### Volume per atom, longitudinal speed of sound and density of states near the Fermi level of crystals of space group P4/mmm

For 17 crystals of space group P4/mmm, the volume per atom, longitudinal speed of sound and density of states near the Fermi level listed here come from calculations with HSE06, carried out in the unnamed plane-wave code.

```
crystal   volume per atom (Å³)  longitudinal speed of sound (km/s)  DOS within 0.2 eV of the Fermi level (states/eV per atom)
CdGeSe2                 22.543                               4.284                                                       0.07
Y3Zn2Cu                 22.524                               4.376                                                       0.66
In2Ni                   19.511                               4.176                                                       0.39
In2Co                   19.001                               4.485                                                       0.43
Ta3In                   18.693                               4.423                                                       0.40
TaNb2Mo3                16.459                               5.466                                                       0.58
TiAl5Ir                 16.115                               6.370                                                       0.30
TiAl5Co                 14.966                               7.771                                                       0.26
Ta2AlRu3                14.772                               5.595                                                       0.52
GaPd5P                  14.691                               5.160                                                       0.10
Ti2NiW                  14.677                               5.218                                                       0.62
Rh2WMo                  14.350                               6.264                                                       0.39
AlRu3W2                 14.076                               5.795                                                       0.63
GaRh5P                  13.746                               5.957                                                       0.41
Al3Rh2Ru                13.084                               6.903                                                       0.18
NbAl5Co4                12.144                               7.628                                                       0.27
Al4GaCo5                11.159                               7.529                                                       0.23
```

In most cases, the crystals with the larger volume per atom turn out to be the ones with the lower longitudinal speed of sound. The comparison between TiAl5Co and GaRh5P breaks the pattern. The volume per atom is 14.966 Å³ for TiAl5Co and 13.746 Å³ for GaRh5P, but the longitudinal speed of sound of TiAl5Co, 7.771 km/s, is higher than the 5.957 km/s found for GaRh5P.